Computed band gaps for crystals of space group Cmmm

For 7 crystals of space group Cmmm, the table reports the band gaps as calculated with PBEsol+SOC in FLEUR. The calculations use crystal structures relaxed beforehand with another method, r2SCAN. The mean atomic mass does not come from the calculations. It follows from the formula.

```
crystal	band gap (eV)	mean atomic mass (u)
CaBrCl	4.65	52
PbBrCl	2.16	108
Sc3InN4	0.71	38
Sc3AlN4	0.19	27
MoSiGe	0.00	66
WMoSi2Ge2	0.00	80
WSiGe	0.00	95
```

The mean atomic mass and the band gap show no clear relation in this table.